# Crystals of space group P4/mmm: calculated density of states near the Fermi level and Fermi velocity

Using PBE in FLEUR MaX-R8.1, we computed the density of states near the Fermi level and Fermi velocity of 9 crystals of space group P4/mmm. The table summarizes what came out. Structural relaxation was done separately, with PBEsol, ahead of the calculations reported here. The mean atomic mass is listed for reference only. It is taken from the formula and was not calculated.

| crystal | DOS within 0.2 eV of the Fermi level (states/eV per atom) | mean Fermi velocity (×10⁵ m/s) | mean atomic mass (u) |
|---|---|---|---|
| Fe2CoRu | 1.3 | 2.460 | 67.92 |
| TiGa | 0.7 | 4.250 | 58.80 |
| NiPd | 1.6 | 2.929 | 82.56 |
| Co3Ir | 1.4 | 2.941 | 92.25 |
| HfAlC2 | 0.6 | 4.353 | 57.37 |
| AlCo2Mo | 0.5 | 3.888 | 60.20 |
| MnGa2Ru | 0.5 | 3.854 | 73.86 |
| Fe2PdRu | 1.5 | 2.044 | 79.80 |
| NbMoN2 | 0.6 | 5.639 | 54.22 |

Sorting by density of states near the Fermi level and by Fermi velocity gives broadly opposite orders, since crystals with a higher density of states near the Fermi level tend to have a lower Fermi velocity. When TiGa and MnGa2Ru are compared, the tendency is reversed: TiGa has the higher density of states near the Fermi level, 0.7 states/eV per atom against 0.5 states/eV per atom, yet its Fermi velocity is higher, 4.250 ×10⁵ m/s against 3.854 ×10⁵ m/s.